**Crystals of four elements: maximum atomic spin moment and density**

Below are 7 crystals of four elements. The maximum atomic spin moment and density shown for them are PBEsol results from VASP 6.6.1. The mean atomic mass is the exception among the columns. It follows from the formula alone.

| crystal | structure | max. spin moment of an atom (μB) | density (g/cm³) | mean atomic mass (u) |
|---|---|---|---|---|
| ZrHfVO6 | P3m1 | 1.064 | 7.67 | 46.29 |
| Sr2RuSnO6 | P4/mcc | 1.357 | 6.45 | 49.10 |
| CoNi2Cu2Pt | P3m1 | 1.672 | 11.75 | 83.08 |
| MnCuTeSe | Cm | 3.668 | 7.20 | 81.26 |
| Co4NiRuGe4 | P4/mmm | 0.558 | 9.62 | 68.60 |
| HfTi2NbO8 | Imm2 | 0.216 | 6.11 | 41.26 |
| Ce2FeIrSi2 | P-4m2 | 0.595 | 8.77 | 97.41 |

The density and the mean atomic mass tend to move together. A higher density usually comes with a higher mean atomic mass. There can be exceptions. ZrHfVO6 and Sr2RuSnO6 break the pattern. The density of ZrHfVO6 is higher: 7.67 g/cm³ against 6.45 g/cm³. But its mean atomic mass is lower: 46.29 u against 49.10 u. Here Sr2RuSnO6 loses to ZrHfVO6 in density. Its atoms are heavier, so that cannot be it. Its atoms take more room, at 12.6 Å³ each against 10.0 Å³. Since density is mean atomic mass over volume per atom, that settles it. 3 of the crystals contain oxygen. Their average density comes to 6.74 g/cm³. The other crystals average 9.33 g/cm³. In the table, CoNi2Cu2Pt has the highest density. That value is 11.75 g/cm³. At the other end sits HfTi2NbO8, with 6.11 g/cm³.